The following table contains calculated density of states near the Fermi level, density and mean nearest-neighbour distance for 10 crystals of two elements. The calculations were done with LDA in CP2K.

| crystal | structure | DOS within 0.2 eV of the Fermi level (states/eV per atom) | density (g/cm³) | mean nearest-neighbour distance (Å) |
|---|---|---|---|---|
| Cr3B4 | Immm | 0.619 | 6.24 | 1.8952 |
| CuS | zinc blende | 0.750 | 4.81 | 2.2056 |
| CoSi | Pnma | 0.571 | 6.55 | 2.2364 |
| Ni2Cu3 | C2/m | 0.730 | 9.64 | 2.4501 |
| La2Ni3 | Cmce | 0.829 | 8.42 | 2.6200 |
| HgS | P3_121 | 0.386 | 9.68 | 2.6468 |
| SiSn | NiAs type | 0.522 | 5.68 | 2.7887 |
| Al3Ag | Cmmm | 0.346 | 4.95 | 2.8056 |
| MgTe2 | R-3m | 0.192 | 4.79 | 2.8419 |
| Sn3Sb | Pmmm | 0.530 | 7.27 | 3.0104 |

There is a general tendency for the mean nearest-neighbour distance to be smaller when the density of states near the Fermi level is higher. The tendency does not hold for La2Ni3 and Cr3B4. The density of states near the Fermi level of La2Ni3 is higher (0.829 states/eV per atom, against 0.619 states/eV per atom for Cr3B4). Its mean nearest-neighbour distance is larger (2.6200 Å, against 1.8952 Å). The density of states near the Fermi level ranges from 0.192 states/eV per atom for MgTe2 to 0.829 states/eV per atom for La2Ni3. I note that LDA usually underestimates volumes slightly, which makes the densities slightly too high.